## Calculated surface energy, net spin moment per atom and work function of films with (001) faces

Below are 6 films with (001) faces with their surface energy, net spin moment per atom and work function. The values come from PBE calculations in VASP.

| crystal | crystal structure | film | surface energy (J/m²) | net moment per atom (μB) | work function (eV) |
|---|---|---|---|---|---|
| Fe2NiO3(001) | I4/mmm | 13.0 Å | 0.158 | 1.662 | 4.029 |
| Ni3Pd2(001) | C2/m | 5.5 Å | 1.810 | 0.595 | 4.739 |
| MnFe2(001) | Fmmm | 18.1 Å | 2.502 | 1.751 | 4.799 |
| CrCoSi2(001) | P2_1 | 9.1 Å | 2.090 | 0.445 | 3.921 |
| Sr2VO4(001) | I4/mmm | 19.2 Å | 0.597 | 0.117 | 1.888 |
| MnFe2CoNi2(001) | P2/m | 12.2 Å | 1.840 | 2.011 | 4.769 |

MnFe2CoNi2(001) has the largest net spin moment per atom in the table (2.011 μB) and Sr2VO4(001) the smallest (0.117 μB). The net spin moment per atom and the work function tend to rise together. The tendency does not hold for Fe2NiO3(001) and Ni3Pd2(001). Although Fe2NiO3(001) has the larger net spin moment per atom of the two (1.662 μB, 0.595 μB), its work function of 4.029 eV is smaller than the 4.739 eV of Ni3Pd2(001). Splitting the table, the 3 crystals that contain iron average 1.808 μB in net spin moment per atom, while the others average 0.386 μB.